**Density and maximum zone-centre phonon frequency without LO shift in a set of crystals that contain lead**

Here are density and maximum zone-centre phonon frequency without LO shift for 9 crystals that contain lead. Every value was calculated with LDA, using CP2K. Keep in mind that volumes from LDA are usually a bit smaller than measured ones, which makes the densities slightly too high.

| crystal | density (g/cm³) | max. phonon at Γ, no LO shift (cm⁻¹) |
|---|---|---|
| SnPb3Te3Se (P4/mmm) | 8.202 | 120.30 |
| ZnPb2Te2S (P-3m1) | 8.136 | 196.32 |
| ZnPbSe2 (R-3m) | 8.052 | 166.26 |
| SnPb2Te2S (P-3m1) | 7.864 | 183.52 |
| SnPb2TeS2 (Immm) | 7.596 | 196.08 |
| Hg3PbTe4 (P-43m) | 7.495 | 127.50 |
| Ge3Pb (P3m1) | 6.939 | 264.97 |
| GePbAsP (R3m) | 5.786 | 412.90 |
| Si3Pb (R3m) | 5.197 | 466.83 |

There is a tendency for density and maximum zone-centre phonon frequency without LO shift to move in opposite directions: where the density is higher, the maximum zone-centre phonon frequency without LO shift is usually lower. Compare ZnPb2Te2S with Hg3PbTe4: ZnPb2Te2S has the higher density, 8.136 g/cm³ against 7.495 g/cm³, while its maximum zone-centre phonon frequency without LO shift of 196.32 cm⁻¹ is higher than the 127.50 cm⁻¹ of Hg3PbTe4. Mean maximum zone-centre phonon frequency without LO shift: 164.74 cm⁻¹ for the 5 crystals that contain tellurium, 327.74 cm⁻¹ for all the others.